**Maximum atomic spin moment, work function and density of states near the Fermi level for a set of films that contain tin**

The table below gives the maximum atomic spin moment, work function and density of states near the Fermi level of 9 films that contain tin. All values were calculated with r2SCAN in VASP 6.6.1. The crystal structures had been relaxed with PBEsol before these calculations.

```
crystal           crystal structure                    film  max. spin moment of an atom (μB)  work function (eV)  DOS within 0.2 eV of the Fermi level (states/eV per atom)
CoSn(10-10)                  P6/mmm                  10.5 Å                               1.4                4.34                                                       0.62
VRh2Sn(100)                  I4/mmm                   6.0 Å                               2.3                4.39                                                       0.85
Fe5Ge3Sn2(10-10)                  –  7 Å, Sn at the surface                               2.5                4.39                                                       0.66
FeSn2(101)                   I4/mcm                   4.1 Å                               2.7                4.31                                                       0.61
MnSn2(101)                   I4/mcm                   6.2 Å                               3.5                4.31                                                       0.59
CaMnSn(100)                  P4/nmm                   8.9 Å                               3.9                3.33                                                       0.69
MnNi2Sn(110)                Heusler                   8.4 Å                               4.1                4.45                                                       0.59
MnRh2Sn(110)                Heusler                   4.4 Å                               4.1                4.56                                                       0.56
MnCu2Sn(001)                   Cmcm                   4.3 Å                               4.1                4.44                                                       0.42
```

The mean maximum atomic spin moment is 3.9 μB for the 5 crystals that contain manganese and 2.2 μB for all others. In most cases, the crystals with a larger maximum atomic spin moment are those with a lower density of states near the Fermi level. One exception is CaMnSn(100). Its maximum atomic spin moment is larger than that of CoSn(10-10) (3.9 μB against 1.4 μB), and still its density of states near the Fermi level, at 0.69 states/eV per atom, is higher than that of CoSn(10-10), at 0.62 states/eV per atom.